Properties of crystals of space group I-4m2: formation energy, net spin moment per atom, density and volume per atom

This table collects calculated formation energy, net spin moment per atom, density and volume per atom for 15 crystals of space group I-4m2. All values come from PBEsol calculations carried out in the unnamed code.

```
crystal,formation energy (eV/atom),net moment per atom (μB),density (g/cm³),volume per atom (Å³)
CsRbCuBr4,-1.172,0.142,3.8,37.5
RbNaCuBr4,-1.044,0.050,3.3,35.4
MnHg2S3,-0.303,0.000,6.6,23.3
KMnIrAs2,-0.373,0.385,7.1,20.5
MnZn2S3,-0.728,0.000,4.0,19.3
ZrVN2Cl,-0.941,0.000,4.5,15.1
ZrTiCoSi2,-0.664,0.194,5.6,15.0
AlCoCuRu,-0.076,0.416,8.5,12.2
TaGaCu4O8,-1.246,0.273,6.5,11.5
NbGaCu4O8,-1.222,0.271,5.6,11.4
AlCoNiCu,-0.206,0.227,7.7,11.2
GaCu4AsO8,-0.889,0.252,5.7,11.0
TiVO4,-2.739,0.156,4.1,10.9
Li2FeCoO4,-1.508,0.447,5.0,8.0
MnCoB2,-0.490,0.355,7.2,7.8
```

On the whole, the formation energy is higher where the density is higher. Compared with MnZn2S3, TaGaCu4O8 has the higher density (6.5 g/cm³ against 4.0 g/cm³) and yet the lower formation energy (−1.246 eV/atom against −0.728 eV/atom). Li2FeCoO4 and RbNaCuBr4 also depart from the tendency: Li2FeCoO4 has the higher density (5.0 g/cm³ against 3.3 g/cm³), yet its formation energy of −1.508 eV/atom is lower than the −1.044 eV/atom of RbNaCuBr4. The formation energy ranges from −2.739 eV/atom for TiVO4 to −0.076 eV/atom for AlCoCuRu.